Below are 6 crystals of space group P6_3/mmc that contain carbon with their minimum optical phonon frequency, longitudinal speed of sound and lattice parameter a, all calculated with MACE-MPA-0 using MACE 0.3.16.

```
crystal   min. optical phonon at Γ (cm⁻¹)  longitudinal speed of sound (km/s)  a (Å)
Ti2Al3C4                               73                                10.1  3.252
Ta3CrC2                                36                                 5.3  3.094
Hf2RuC                                 35                                 4.5  3.204
Ti2RuC                                 38                                 6.0  2.978
Zr2RuC                                 42                                 5.4  3.246
Ti4Al3C6                               53                                10.0  3.201
```

The highest longitudinal speed of sound belongs to Ti2Al3C4, at 10.1 km/s, and the lowest longitudinal speed of sound to Hf2RuC, at 4.5 km/s. Crystals with a higher minimum optical phonon frequency mostly have a higher longitudinal speed of sound. An exception: Zr2RuC has a higher minimum optical phonon frequency than Ti2RuC (42 cm⁻¹ against 38 cm⁻¹), and still its longitudinal speed of sound of 5.4 km/s is lower than that of Ti2RuC, 6.0 km/s. Across Ti2RuC 6.0 km/s, Zr2RuC 5.4 km/s, Hf2RuC 4.5 km/s, where one element moves down its group, the longitudinal speed of sound drops step by step.